For 10 crystals that contain phosphorus, minimum direct gaps were calculated with PBE+D3(BJ)+SOC in GPAW 26.7.0 and are tabulated below. The geometries come from an earlier PBE relaxation. The column of mean atomic mass needs no calculation, since the formula fixes it.

```
crystal      structure  minimum direct gap (eV)  mean atomic mass (u)
AlP        zinc blende                      3.1                 28.98
AlGa2P3           P3m1                      1.8                 43.23
GaAlP2             R3m                      1.8                 39.66
GaP           wurtzite                      1.3                 50.35
Ga2AsP           P-4m2                      0.8                 61.34
Al4SbAsP2         Pmm2                      0.7                 45.82
Ga2AsP             R3m                      0.7                 61.34
GaIn3P4          P-43m                      0.6                 67.26
InP           wurtzite                      0.5                 72.90
AlGa2SbP2        I-4m2                      0.3                 58.36
```

Where the minimum direct gap is larger, the mean atomic mass is usually lower. Compared with AlGa2SbP2, GaIn3P4 has a larger minimum direct gap (0.6 eV, 0.3 eV) and still a higher mean atomic mass (67.26 u, 58.36 u). The largest minimum direct gap belongs to AlP (3.1 eV), the smallest to AlGa2SbP2 (0.3 eV). Mean minimum direct gap: 1.5 eV for the 5 crystals that contain aluminium, 0.8 eV for the others.